Calculated Poisson's ratio and volume per atom of crystals of space group Cm that contain nitrogen

Calculations with PET-MAD-S 1.6 in UPET 0.3.1 yield the Poisson's ratio and volume per atom of the 15 crystals of space group Cm that contain nitrogen in the table.

| crystal | Poisson's ratio | volume per atom (Å³) |
|---|---|---|
| In4SbP2N | 0.31 | 24.552 |
| Al2Ga3InAs4N2 | 0.26 | 18.854 |
| AlIn2AsN2 | 0.32 | 16.857 |
| AlGa2P2N | 0.24 | 16.818 |
| Al5Ga3As4N4 | 0.32 | 16.646 |
| Y5GaN6 | 0.32 | 16.340 |
| Ga5AsN4 | 0.26 | 13.096 |
| Al4Ga2AsN5 | 0.25 | 12.215 |
| ZrHf5CN5 | 0.24 | 11.877 |
| Sc3AlInN5 | 0.22 | 10.988 |
| Hf2Ti2CN3 | 0.22 | 10.819 |
| HfTaW2N4 | 0.23 | 10.643 |
| TiRuCN | 0.30 | 10.023 |
| NbV3N5 | 0.21 | 9.890 |
| HfSi3Ge2N8 | 0.21 | 9.667 |

Crystals with a higher Poisson's ratio tend to have a larger volume per atom as well. An exception is TiRuCN: its Poisson's ratio is higher than that of AlGa2P2N (0.30 against 0.24), yet its volume per atom is smaller (10.023 Å³ against 16.818 Å³).